Computed volumes per atom of crystals that contain platinum

Listed are 20 crystals that contain platinum with their volumes per atom, as calculated in VASP with PBEsol. The mean atomic mass was not calculated but followed from the formula.

| crystal | mean atomic mass (u) | volume per atom (Å³) |
|---|---|---|
| VNi2PtSi4 (Pm) | 59.47 | 13.6 |
| PdPt3Si4 (P2_1/m) | 100.50 | 14.8 |
| SrCuPt (Imma) | 115.42 | 18.6 |
| Ta3Pt3SiGe2 (P-6) | 144.60 | 15.5 |
| La2PtSnO6 (R-3) | 68.76 | 13.6 |
| CoPtRuSi6 (P-3m1) | 58.18 | 14.4 |
| TaPt7Si8 (Pm) | 110.70 | 15.0 |
| HgPt2Te3 (P-3m1) | 162.26 | 24.2 |
| Fe3PtB4 (Pm) | 50.73 | 8.4 |
| Co2PtRuSi8 (Pmmm) | 53.22 | 13.8 |
| Rb2Pt3Se4 (Fmmm) | 119.12 | 27.0 |
| Be5Pt (F-43m) | 40.02 | 8.7 |
| Ca2NiPtO6 (P-3m1) | 42.99 | 12.1 |
| CoPtW6 (P4/mmm) | 169.63 | 14.9 |
| PtTeSe (P3m1) | 133.88 | 21.8 |
| CoCuPt (Imm2) | 105.85 | 12.4 |
| Al3Pt (Pm-3n) | 69.01 | 15.1 |
| Pt3Te2Se2S2 (P1) | 118.06 | 20.3 |
| NiPt3Si2Ge2 (Pm) | 105.67 | 14.8 |
| Ni2Pt4SiGe2 (Amm2) | 119.01 | 13.9 |

Of the crystals listed, Rb2Pt3Se4 had the largest volume per atom, 27.0 Å³, and Fe3PtB4 the smallest volume per atom, 8.4 Å³. Where the mean atomic mass was higher, the volume per atom was mostly larger too. The comparison of Ni2Pt4SiGe2 with Al3Pt ran the other way. With 119.01 u against 69.01 u, Ni2Pt4SiGe2 had the higher mean atomic mass, yet its volume per atom of 13.9 Å³ was smaller than the 15.1 Å³ of Al3Pt. CoPtW6 and Pt3Te2Se2S2 were a further exception: CoPtW6 had the higher mean atomic mass (169.63 u against 118.06 u), yet its volume per atom was smaller than that of Pt3Te2Se2S2 (14.9 Å³ against 20.3 Å³). The mean atomic mass was almost equal for Rb2Pt3Se4 and Ni2Pt4SiGe2, at 119.12 u and 119.01 u, while the volume per atom differed clearly, at 27.0 Å³ and 13.9 Å³.